Band gaps for a set of crystals of space group P3m1 that contain phosphorus

The entries in the table are the band gaps of 11 crystals of space group P3m1 that contain phosphorus, computed with PBE in GPAW. Before these calculations, the structures were relaxed with a different method, LDA. The column with the mean atomic mass is taken from the formula of each crystal rather than computed. With PBE, calculated band gaps tend to come out smaller than those found in measurements.

```
crystal,band gap (eV),mean atomic mass (u)
TaWMoP3,0.00,92.28
TaNbWP3,0.00,91.77
In2AsP,0.19,83.88
Ga6As5P,0.91,68.66
Ga3SbP2,0.00,65.48
Ga2AsP,1.15,61.34
Ga3AsP2,1.39,57.67
Al3SbAsP,0.49,51.43
CdSiP2,0.00,50.61
Al6As5P,1.35,47.29
AlGa3PN3,0.00,38.64
```

Among the entries, 6 crystals contain arsenic. Their band gap averages 0.91 eV, while the others average 0.00 eV. Between the band gap and the mean atomic mass there is no clear relation in this table.